### Values of net spin moments per atom in crystals that contain lead

The table lists the net spin moments per atom of 10 crystals that contain lead, calculated with LDA in SIESTA. A relaxation with PBE preceded these calculations and supplied the crystal structures. The mean atomic mass is not a calculated result but follows directly from the chemical formula. Such calculations leave open whether each of these crystals can be synthesized. Some of them have been described only theoretically.

```
crystal,net moment per atom (μB),mean atomic mass (u)
ZrRuSnPbO6 (R3m),0.198,61.42
Ru2PbAs2H2O10 (C2/m),0.106,42.42
RuPbO3 (Imma),0.173,71.25
ZrFe2PbO6 (R3),0.000,50.61
MnPbS3 (P6_3mc),0.578,71.66
SrRu2PbO6 (I-42m),0.283,59.30
SrRu2PbO6 (P4mm),0.218,59.30
VPbS3 (P6_3/mmc),0.077,70.86
SrHfRuPbO6 (Pmmm),0.000,67.04
Cr2PbAs2H2O10 (C2/m),0.353,36.65
```

In these crystals, the net spin moment per atom and the mean atomic mass do not appear to be related in any clear way.